**Results for crystals that contain bismuth: band gaps**

For 12 crystals that contain bismuth, the band gaps were calculated with mBJ in VASP 6.6.1 and are given below. The crystal structures had been relaxed beforehand with PBEsol. The column for mean atomic mass is derived from the formula alone.

```
crystal	structure	band gap (eV)	mean atomic mass (u)
BiPO4	Cmcm	5.269	50.66
K2NaBiF6	P4/mmm	4.723	42.42
BiAsO4	I4_1/a	4.117	57.98
TaBi2SbO8	Cm	3.668	70.72
Na2NbBiO6	R3	2.603	44.39
LaScFeBiO6	R3	2.344	54.47
LiBiO3	C2/m	2.218	52.78
AlFeBi2O6	R3	2.188	59.68
SnPbBi2O6	R32	1.697	83.99
LuCuBiI	P3m1	0.287	143.60
Al2BiAs	P3m1	0.265	84.47
KCdBi	P4/nmm	0.233	120.16
```

Crystals with a larger band gap tend to have a lower mean atomic mass. TaBi2SbO8 has a larger band gap than LiBiO3, 3.668 eV against 2.218 eV, but a higher mean atomic mass, 70.72 u against 52.78 u. This runs against the trend. BiAsO4 versus Na2NbBiO6 is a further counterexample: the band gap is larger for BiAsO4 (4.117 eV against 2.603 eV), whereas the mean atomic mass is higher for BiAsO4 (57.98 u against 44.39 u). The 8 crystals that contain oxygen have a mean band gap of 3.013 eV. For the others, the mean is 1.377 eV. The largest band gap belongs to BiPO4 and the smallest band gap to KCdBi.